## Calculated band gap, effective electron mass, volume per atom and lattice parameter c for crystals of space group R32 that contain oxygen

Calculated band gap, effective electron mass, volume per atom and lattice parameter c for 11 crystals of space group R32 that contain oxygen. Method LAK, program VASP.

```
crystal    band gap (eV)  electron mass (mₑ)  volume per atom (Å³)  c (Å)
SrTiAl2O6           2.04               1.289                 10.26  13.04
SrTiBi2O6           0.99               1.013                 16.85  15.73
SrTiGa2O6           2.12               1.149                 11.32  13.46
LaYAl2O6            5.16               1.161                 10.75  13.00
SrZrAl2O6           3.97               1.466                 10.41  12.89
LaLuAl2O6           5.56               1.447                 10.66  12.96
LuYAl2O6            5.99               1.173                 10.16  12.67
SrSc2TiO6           2.33               1.205                 12.98  14.28
LaScAl2O6           4.26               2.146                 10.47  12.97
ZrAl2PbO6           2.59               1.378                 10.71  13.06
BaZrAl2O6           3.53               1.394                 11.08  13.27
```

Crystals with a larger volume per atom mostly have a larger lattice parameter c as well. Counterexample: volume per atom of LaLuAl2O6 is larger than that of SrTiAl2O6 (10.66 Å³, 10.26 Å³), yet the lattice parameter c of LaLuAl2O6 is smaller (12.96 Å, 13.04 Å). Averaged over the 8 crystals that contain aluminium, the lattice parameter c is 12.98 Å. Over the rest it is 14.49 Å. The largest lattice parameter c belongs to SrTiBi2O6 (15.73 Å) and the smallest to LuYAl2O6 (12.67 Å).